# Computed minimum direct gap and effective electron mass of crystals that contain tellurium

We calculated the minimum direct gap and effective electron mass of 14 crystals that contain tellurium with r2SCAN in VASP. The table reports the results. The structures used here come from an earlier relaxation with r2SCAN+D3(BJ). No calculation enters the mean atomic mass. It is derived from the formula of each crystal.

```
crystal	minimum direct gap (eV)	electron mass (mₑ)	mean atomic mass (u)
WMoTeS3 (Cm)	1.4	0.557	83.93
Mo2TeSe2S (P2_1/m)	1.4	0.668	84.92
Mg2In2Te2Se3 (P-3m1)	1.9	0.293	85.60
AsPTe3 (C2/m)	0.6	0.133	97.74
GaInTeSe (R3m)	0.9	0.117	97.78
MoTeSe (P6_3mc)	1.3	0.549	100.84
MoTeSe (R3m)	1.4	0.592	100.84
Sb2Te2S (Cm)	0.7	0.174	106.16
WMoTeSe3 (C2/m)	1.2	0.564	107.38
In2TeSe (P6_3mc)	0.6	0.102	109.05
CuTe2I (P2_1/c)	1.0	0.760	111.41
Bi2Sb2Te5Se (R3m)	0.5	0.163	137.85
Bi2Te2S (R-3m)	0.6	0.108	141.04
Bi2Te2Se (R-3m)	0.5	0.109	150.43
```

As a rule, a larger effective electron mass goes with a larger minimum direct gap, though the rule need not hold for every pair. Compare CuTe2I with Mg2In2Te2Se3. The effective electron mass is 0.760 mₑ for CuTe2I and 0.293 mₑ for Mg2In2Te2Se3. The minimum direct gap, however, is 1.0 eV for CuTe2I and 1.9 eV for Mg2In2Te2Se3, so it is smaller for CuTe2I.